## Crystals that contain magnesium: band gaps

Band gaps, calculated with PBE in FLEUR, for 7 crystals that contain magnesium. Values are below. Crystal structures: relaxed with PBEsol first. The values here were calculated on those. The mean atomic mass column comes from the formula, not from the calculations.

```
crystal             mean atomic mass (u)  band gap (eV)
Mg3SnO (Pm-3m)                      41.5          0.000
Mg6ZnCdO8 (P4/mmm)                  28.2          1.391
Mg3Te2Se (P3m1)                     67.8          1.917
Cs2MgCdBr6 (P-3m1)                  88.2          3.392
MgIn (R-3m)                         69.6          0.000
MgZnAgSn (F-43m)                    79.1          0.000
Mg4HfSiO8 (F-43m)                   30.8          4.387
```

In this table, mean atomic mass does not track band gap in any visible way.